We start with 19 point defects in crystals that contain oxygen. Their defect formation energy and outward shift of the neighbours were calculated with PBE in GPAW, and the table shows the results.

```
crystal    crystal structure                                                              defect  defect formation energy (eV)  mean outward shift of neighbours (Å)
ZrHfSi2O8                I-4                   Hf-on-Si antisite (site 1 of 2), cell of 24 atoms                          -1.2                                 0.273
BiFeO3                   R3c                                        Fe vacancy, cell of 29 atoms                           3.0                                 0.232
ZrSiO4                I4_1/a                                        Si vacancy, cell of 23 atoms                          13.2                                 0.217
ZrTiPb2O6               Amm2                          O vacancy (next to 2 Ti), cell of 29 atoms                           4.4                                 0.164
YTaO4                   P2/c                                         Y vacancy, cell of 23 atoms                          14.3                                 0.161
GeSnO4                  Cmmm                                        Ge vacancy, cell of 23 atoms                          11.0                                 0.153
Mg2GeSnO6                 R3                          Mg vacancy (site 2 of 2), cell of 39 atoms                           8.6                                 0.149
Na2SeO4                 Fddd                                        Na vacancy, cell of 27 atoms                           5.0                                 0.130
K2CaC2O6                R-3m                                         K vacancy, cell of 32 atoms                           3.6                                 0.108
CaCdH4O4                   –                    H vacancy (site 2 of 2), sheet, cell of 19 atoms                           2.9                                 0.107
SiGe3O8                 P2/m                          Ge vacancy (site 2 of 2), cell of 47 atoms                          11.1                                 0.060
Mg2ZnO3                P-3m1                          O vacancy (next to 6 Mg), cell of 23 atoms                           6.5                                 0.015
TaNbO5                  Pmm2                                 Nb-on-Ta antisite, cell of 28 atoms                           0.4                                -0.004
MgZn3O4                Pm-3m                                 Mg-on-Zn antisite, cell of 32 atoms                          -2.8                                -0.023
HfTiO4                P2_1/m                 O vacancy (next to 2 Hf and 1 Ti), cell of 23 atoms                           5.3                                -0.059
ZnO                     Immm  O vacancy, −1% biaxial strain in the (110) plane, cell of 31 atoms                           3.9                                -0.065
Zr2SiGeO8                I-4                          O vacancy (next to 1 Si), cell of 23 atoms                           5.5                                -0.208
HfSiO4                 F-43m                                 Si-on-Hf antisite, cell of 24 atoms                           3.2                                -0.262
Hf3GeO8                P-43m                           O vacancy (4-fold site), cell of 23 atoms                           4.0                                -0.322
```

Of all the crystals in the table, the Hf-on-Si antisite in ZrHfSi2O8 has the largest outward shift of the neighbours, at 0.273 Å, and the O vacancy in Hf3GeO8 the smallest outward shift of the neighbours, at -0.322 Å. The defect formation energy and the outward shift of the neighbours seem to vary independently in this set of crystals, with no clear pattern linking them. It helps to split the table in two. Of the crystals, 4 contain hafnium, and their mean outward shift of the neighbours is -0.092 Å, whereas the other crystals have a mean of 0.080 Å.

Each defect here is neutral, and its energy is counted for atoms exchanged with the pure elements.